## Computed mean nearest-neighbour distance and bulk modulus for crystals of four elements

Calculated values of mean nearest-neighbour distance and bulk modulus are given below for 10 crystals of four elements. All calculations were performed with PBEsol in GPAW 26.7.0.

| crystal | structure | mean nearest-neighbour distance (Å) | bulk modulus (GPa) |
|---|---|---|---|
| Al4CoRh2Ru | P4mm | 2.53 | 214 |
| K2NbBiO6 | Fm-3m | 2.17 | 149 |
| Ba2SrSO6 | Fm-3m | 2.01 | 125 |
| CaAl2SnO6 | R-3 | 1.96 | 121 |
| Al2CuAuSe4 | I-4 | 2.43 | 71 |
| Zn2HgTeSe2 | P3m1 | 2.49 | 54 |
| NaLi2Y3S6 | C2/m | 2.70 | 51 |
| CdHgTeSe | P3m1 | 2.70 | 46 |
| CsGeI2Cl | Pmmm | 3.01 | 22 |
| Cs2NaLaCl6 | Fm-3m | 2.94 | 20 |

The largest mean nearest-neighbour distance in the table is found for CsGeI2Cl (3.01 Å), the smallest for CaAl2SnO6 (1.96 Å). In general, the mean nearest-neighbour distance is smaller where the bulk modulus is higher. One exception is given by Al4CoRh2Ru and CaAl2SnO6, with values of bulk modulus of 214 GPa and 121 GPa and values of mean nearest-neighbour distance of 2.53 Å and 1.96 Å. Here the crystal with the higher bulk modulus, Al4CoRh2Ru, has the larger mean nearest-neighbour distance.